# Calculated change in volume per atom and distance to the site's neighbours for point defects in crystals that contain cadmium

The change in volume per atom and distance to the site's neighbours of 16 point defects in crystals that contain cadmium were computed at the PET-MAD-S 1.6 level with UPET. The table below collects the results.

| crystal | crystal structure | defect | change in volume (%) | mean distance to neighbours (Å) |
|---|---|---|---|---|
| CaZnCd | Ima2 | 12.5% Au | -1.2 | 3.0648 |
| Cd3SeS2 | Cm | P-doped, cell of 36 atoms | -0.4 | 2.4803 |
| Cd6SnSb | P4/mmm | 16.7% Pb | 4.3 | 3.2442 |
| CdPbTeSe | R3m | 14.3% Au, −0.5% biaxial strain in the (0001) plane | 0.8 | 3.0064 |
| CdO | rock salt | In-doped, cell of 32 atoms | -0.1 | 2.2313 |
| BaCdSbF | P4/nmm | 25% Te | 1.4 | 3.0418 |
| Zn5Cd5Te8S2 | Cm | Mg-doped, cell of 40 atoms | 0.8 | 2.7700 |
| Na5Cd2As3 | I4/mmm | 20% Ba | 12.0 | 3.3956 |
| Zn2Cd2SeS3 | Pm | 25% In | 1.1 | 2.5408 |
| ZnCd2HgTe4 | I-4 | Bi-doped, cell of 32 atoms | 1.9 | 3.0389 |
| CdSnO3 | R-3 | Al-doped, cell of 40 atoms | -2.9 | 2.0484 |
| CdSiP2 | I-42d | 25% B | -5.1 | 2.0156 |
| Cd3Se2S | Cm | 12.5% Br | 1.1 | 2.8861 |
| Cd2AsCl | R3m | 25% S, +2.4% biaxial strain in the (0001) plane | -1.3 | 2.6372 |
| Cd2SnSe2S | P3m1 | 25% Ga | -1.7 | 2.7630 |
| MgCd4Te4S | Cm | As-doped, cell of 50 atoms | -0.9 | 2.5584 |

At 12.0 %, Na5Cd2As3 with 20% Ba showed the largest change in volume per atom of the table. CdSiP2 with 25% B showed the smallest change in volume per atom, at -5.1 %. As a tendency, the change in volume per atom was larger for crystals with a larger distance to the site's neighbours. One exception was CaZnCd with 12.5% Au: its distance to the site's neighbours was larger than that of Zn2Cd2SeS3 with 25% In (3.0648 Å against 2.5408 Å), yet its change in volume per atom was smaller (-1.2 % against 1.1 %). Cd2SnSe2S with 25% Ga also departed from the tendency when compared with In-doped CdO. Its distance to the site's neighbours was larger (2.7630 Å against 2.2313 Å), but its change in volume per atom was smaller (-1.7 % against -0.1 %).